**Density, maximum zone-centre phonon frequency without LO shift and minimum optical phonon frequency of crystals of space group I4/mmm**

Calculated density, maximum zone-centre phonon frequency without LO shift and minimum optical phonon frequency are given for 8 crystals of space group I4/mmm. The calculations were done with PBEsol in VASP.

```
crystal   density (g/cm³)  max. phonon at Γ, no LO shift (cm⁻¹)  min. optical phonon at Γ (cm⁻¹)
Al2InN3              5.86                                717.16                           162.12
Li3In                3.14                                367.23                           156.62
Hf2Zn               12.30                                168.28                           122.36
CeAl4                4.16                                405.90                           113.55
Th2TeN2              9.65                                542.67                            67.57
Ca2ZnAs2             3.59                                330.18                            38.24
RbI3                 4.74                                130.64                           -40.59
TiPb2O4              9.03                                508.03                          -110.90
```

Of all entries, the density of Hf2Zn is highest (12.30 g/cm³). That of Li3In is lowest (3.14 g/cm³). Between density and maximum zone-centre phonon frequency without LO shift, no clear connection appears in this table. In the table, imaginary phonon frequencies are given as negative numbers. A negative entry indicates that the structure is not stable in this form.